# Calculated electron mean free path at 300 K and density of crystals with the cubic Laves structure

For each of the 16 crystals with the cubic Laves structure below, the electron mean free path at 300 K and density were calculated with r2SCAN, using the unnamed plane-wave code.

| crystal | electron mean free path at 300 K (nm) | density (g/cm³) |
|---|---|---|
| ScAl2 | 10 | 3.045 |
| CaNi2 | 6 | 5.806 |
| YNi2 | 10 | 7.588 |
| V2Mo | 7 | 7.737 |
| NbZn2 | 8 | 8.409 |
| LaNi2 | 5 | 8.711 |
| InCu2 | 19 | 9.148 |
| Cu2Ag | 24 | 9.602 |
| HfMo2 | 11 | 11.437 |
| TaZn2 | 8 | 11.871 |
| CaPt2 | 5 | 12.753 |
| SrPt2 | 6 | 13.273 |
| ZrW2 | 16 | 13.724 |
| YIr2 | 4 | 14.676 |
| LaIr2 | 7 | 15.219 |
| HfW2 | 18 | 16.621 |

The electron mean free path at 300 K and the density do not appear to be related in any consistent way here. Of the crystals listed, HfW2 has the highest density (16.621 g/cm³) and ScAl2 the lowest (3.045 g/cm³).